For 7 crystals that contain oxygen, the band gap, density and mean nearest-neighbour distance were computed at the rVV10+U level with the unnamed plane-wave code. The values are given in the table. Unlike the other columns, the mean atomic mass was derived from the formula rather than calculated.

| crystal | band gap (eV) | density (g/cm³) | mean nearest-neighbour distance (Å) | mean atomic mass (u) |
|---|---|---|---|---|
| BaSrZrPbO6 (Pmmm) | 1.38 | 6.655 | 2.28 | 62 |
| SnO (Pmn2_1) | 1.43 | 5.676 | 2.17 | 67 |
| BaSrZrSnO6 (Pmmm) | 3.15 | 6.038 | 2.26 | 53 |
| BaSrZrHfO6 (Pmmm) | 3.43 | 6.625 | 2.27 | 59 |
| KLaHf2O6 (Amm2) | 3.48 | 7.327 | 2.21 | 63 |
| Hf3TiO8 (I-42m) | 3.59 | 8.707 | 2.00 | 59 |
| LuYAl2O6 (I-42m) | 3.77 | 6.688 | 1.98 | 41 |

The mean nearest-neighbour distance tended to fall as the band gap rose. One deviation concerned BaSrZrHfO6 and SnO. Although BaSrZrHfO6 had the larger band gap, with 3.43 eV against 1.43 eV, its mean nearest-neighbour distance (2.27 Å) was larger than that of SnO (2.17 Å).